### Data set on point defects in crystals that contain nitrogen: maximum gap near the Fermi level and maximum atomic spin moment

The table below lists the maximum gap near the Fermi level and maximum atomic spin moment of 7 point defects in crystals that contain nitrogen, as calculated with PBEsol in GPAW 26.7.0.

| crystal | crystal structure | defect | max. gap near the Fermi level (eV) | max. spin moment of an atom (μB) |
|---|---|---|---|---|
| BN | – | Sn-doped, sheet, cell of 32 atoms | 3.489 | 0.20 |
| AlN | wurtzite | C-doped, cell of 36 atoms | 3.339 | 0.18 |
| Sr2BBrN2 | R-3m | O-doped, cell of 24 atoms | 2.390 | 0.12 |
| Al5BN6 | R3 | Fe-doped, cell of 48 atoms | 1.818 | 3.57 |
| Ge3N4 | Fd-3m | 16.7% In | 1.336 | 0.08 |
| Zr3Si3N8 | R3 | F interstitial, cell of 29 atoms | 1.293 | 0.20 |
| InAlN2 | P3m1 | Si-doped, cell of 36 atoms | 0.229 | 0.17 |

Within this set, the maximum gap near the Fermi level cannot be inferred from the maximum atomic spin moment in any clear way. The maximum atomic spin moments range from 0.08 μB for Ge3N4 with 16.7% In to 3.57 μB for Fe-doped Al5BN6.